**Results for crystals of space group I-4m2 that contain selenium: elastic constant C13 and lattice parameter a**

All values in the table were calculated with PBE using VASP. They cover the elastic constant C13 and lattice parameter a of 12 crystals of space group I-4m2 that contain selenium. Calculations of this kind say nothing about synthesisability. Some of the crystals listed are known only on paper.

```
crystal,C13 (GPa),a (Å)
ScSnSe2I,25.4,4.491
Zn2HgTe2Se,35.5,4.372
Cd5TeSe4,37.2,4.452
Zn5Te3Se2,37.2,4.256
Cd5Te2SeS2,37.5,4.442
Mg5Te2SeS2,37.8,4.323
ZnCd2Se3,41.3,4.263
Zn5Te2SeS2,43.4,4.116
Zn5TeSe2S2,46.8,4.050
Zn4BeSe5,47.5,3.966
Be4CdSe5,48.7,3.760
Zn3Se2S,48.7,3.990
```

A higher elastic constant C13 mostly goes with a smaller lattice parameter a. Mg5Te2SeS2 has a higher elastic constant C13 than Zn5Te3Se2, 37.8 GPa against 37.2 GPa, but a larger lattice parameter a, 4.323 Å against 4.256 Å. This runs against the trend.